Crystals of space group P4/mmm that contain antimony, formation energy, Poisson's ratio and elastic constant C11

Here you find 15 crystals of space group P4/mmm that contain antimony, each with its formation energy, Poisson's ratio and elastic constant C11. These numbers come from MACE-MPA-0 calculations run in MACE.

| crystal | formation energy (eV/atom) | Poisson's ratio | C11 (GPa) |
|---|---|---|---|
| SiSnSb2 | 0.32 | 0.4322 | 69 |
| BaSrBi5Sb | -0.47 | 0.3665 | 53 |
| GaInSb2 | 0.05 | 0.3301 | 73 |
| Ca2CuSbO4 | -1.83 | 0.3238 | 245 |
| Gd4BiSbO4 | -2.76 | 0.3053 | 130 |
| Cs2AuSbI6 | -0.91 | 0.2989 | 45 |
| Cs2AgSbI6 | -0.96 | 0.2890 | 40 |
| InSb2BrO4 | -1.48 | 0.2856 | 173 |
| Ba2NbSbO6 | -2.54 | 0.2761 | 216 |
| ScPb2SbO6 | -1.96 | 0.2652 | 242 |
| Sr2GaSbO6 | -2.33 | 0.2420 | 282 |
| Ba2GaSbO6 | -2.28 | 0.2386 | 244 |
| Ba2AlSbO6 | -2.52 | 0.2273 | 247 |
| K2TaSbO6 | -2.24 | 0.2161 | 335 |
| Cs2NbSbO6 | -1.87 | 0.2125 | 244 |

In most cases, the crystal with the higher elastic constant C11 has the lower Poisson's ratio. This does not hold for GaInSb2 and Cs2AgSbI6. The elastic constant C11 of GaInSb2 is higher (73 GPa against 40 GPa), but its Poisson's ratio of 0.3301 is higher than the 0.2890 of Cs2AgSbI6. A further case that runs against the tendency: Ca2CuSbO4 has a higher elastic constant C11 than InSb2BrO4 (245 GPa and 173 GPa), and still its Poisson's ratio is higher, at 0.3238 compared with 0.2856 for InSb2BrO4. The mean Poisson's ratio is 0.2592 for the 10 crystals that contain oxygen and 0.3433 for all others.